The table gives maximum atomic spin moments of 6 crystals that contain nickel. These are calculated values, obtained with revPBE in SIESTA 5.4.2. Before these calculations, the structures were relaxed with PBEsol. Unlike the other columns, mean atomic mass is not a calculated value. It is set by the formula.

```
crystal,max. spin moment of an atom (μB),mean atomic mass (u)
AlInCoNi (I4/mmm),0.639,64.9
AlIn3Co2Ni2 (I4mm),0.697,75.8
In2CoNi (P4/mmm),0.747,86.8
NiPd (P4/nmm),0.768,82.6
MnCoNi3Pt3 (Pmmm),3.560,109.4
MnCoNi3Pt3 (Pmm2),3.622,109.4
```

The maximum atomic spin moment of MnCoNi3Pt3 (Pmm2) is the largest in the set (3.622 μB). The maximum atomic spin moment of AlInCoNi is the smallest (0.639 μB). Crystals with a larger maximum atomic spin moment mostly have a higher mean atomic mass as well. Compare NiPd and In2CoNi. Maximum atomic spin moment: 0.768 μB and 0.747 μB. Mean atomic mass: 82.6 u and 86.8 u. So NiPd has the larger maximum atomic spin moment but the lower mean atomic mass. Mean maximum atomic spin moment: 0.694 μB for the 3 crystals that contain indium, 2.650 μB for the rest.